**Calculated net spin moment per atom and band gap on the k-point mesh across crystals of space group C2/m**

For 12 crystals of space group C2/m, we calculate the net spin moment per atom and band gap on the k-point mesh with r2SCAN, running the calculations in VASP, and collect the results in the table below. All calculations start from crystal structures that PBE+U has already relaxed. Zero stands for any gap under 0.1 eV.

| crystal | net moment per atom (μB) | gap on the k-point mesh (eV) |
|---|---|---|
| KCrW2O8 | 0.25 | 2.6 |
| Ba2Mn2CoF10 | 0.00 | 1.9 |
| La2Mn2SnO9 | 0.43 | 1.4 |
| NbCoO4 | 0.00 | 1.1 |
| Sr2FeSb2O8 | 0.00 | 0.9 |
| Na2Co3PdO6 | 0.25 | 0.7 |
| Li3VGa3O8 | 0.07 | 0.6 |
| V2Ag3SbO6 | 0.00 | 0.0 |
| Cr4GeO8 | 0.92 | 0.0 |
| RbVW2O8 | 0.00 | 0.0 |
| Na3Mn6O13 | 0.86 | 0.0 |
| Hf2MnAg2F14 | 0.24 | 0.0 |

The 3 crystals that contain vanadium have a mean band gap on the k-point mesh of 0.2 eV, while the others average 1.0 eV. We find no obvious pattern linking the net spin moment per atom to the band gap on the k-point mesh across the table.